### On the substitution energy and change in volume per atom of magnesium-doped crystals

This section records the substitution energy and change in volume per atom calculated for 11 magnesium-doped crystals. All values came from PET-OMAD-S calculations carried out in UPET 0.3.1.

| crystal | crystal structure | defect | substitution energy (eV) | change in volume (%) |
|---|---|---|---|---|
| Ga2In3 | I4/mmm | Mg-doped, cell of 25 atoms | −0.2 | −1.14 |
| Y2ScInN4 | C2/m | Mg-doped, cell of 32 atoms | −1.4 | −0.58 |
| CdGeP2 | I-42d | Mg-doped, cell of 32 atoms | −0.8 | −0.14 |
| LiHg3 | P6_3/mmc | Mg-doped, +1.2% biaxial strain in the (0001) plane, cell of 24 atoms | 0.4 | 0.52 |
| GaInAsP | P-4m2 | Mg-doped, +1.5% biaxial strain in the (001) plane, cell of 32 atoms | 0.1 | 0.56 |
| GaIn2SbAs2 | P3m1 | Mg-doped, cell of 24 atoms | −0.4 | 0.63 |
| LiBC | P6_3/mmc | Mg-doped, cell of 54 atoms | 0.4 | 0.70 |
| ZrTi3Si4 | Pm | Mg-doped, cell of 32 atoms | 2.2 | 1.04 |
| Si3Ge | P3m1 | Mg-doped, cell of 36 atoms | 1.8 | 1.75 |
| Be3P2 | Ia-3 | Mg-doped, cell of 40 atoms | −0.1 | 2.27 |
| SiGe | Cm | Mg-doped, cell of 24 atoms | 1.7 | 2.51 |

Of the crystals in the table, Mg-doped SiGe had the largest change in volume per atom, at 2.51 %, and Mg-doped Ga2In3 the smallest, at −1.14 %. The substitution energy and the change in volume per atom generally rose together: a higher substitution energy mostly went with a larger change in volume per atom. One exception was Mg-doped LiHg3, whose substitution energy of 0.4 eV was higher than the −0.1 eV of Mg-doped Be3P2, while its change in volume per atom, 0.52 %, was smaller than that of Mg-doped Be3P2, 2.27 %. For the 3 crystals in the table that contain silicon, the change in volume per atom averaged 1.77 %. The remaining crystals averaged 0.35 %.

Only neutral defects were considered, and the reference for exchanged atoms was the pure elements.